For 7 point defects in crystals that contain germanium we have calculated the maximum shift of a host atom and gap between filled and empty levels with r2SCAN, using the unnamed code, and the results are collected in the following table.

```
crystal    crystal structure                                      defect  max. shift of a host atom (Å)  gap between filled and empty levels (eV)
GeO2                P4_2/mnm                 O vacancy, cell of 47 atoms                           0.17                                     2.267
Ge                  P6_3/mmc           Cu interstitial, cell of 49 atoms                           0.03                                     0.000
Ge7Sn                 Pmn2_1  Ge vacancy (site 1 of 7), cell of 31 atoms                           1.77                                     0.000
SiGe                    P2_1  Ge vacancy (site 5 of 8), cell of 31 atoms                           0.32                                     0.000
SiGeSn2O8                 P2         Sn-on-Ge antisite, cell of 48 atoms                           0.15                                     3.009
ZrGeO4                P4/nbm           Zr interstitial, cell of 25 atoms                           2.78                                     0.842
SiGeO4                C222_1           Li interstitial, cell of 25 atoms                           0.21                                     0.000
```

Setting the gap between filled and empty levels beside the maximum shift of a host atom, we see no recognizable trend in the values of this table.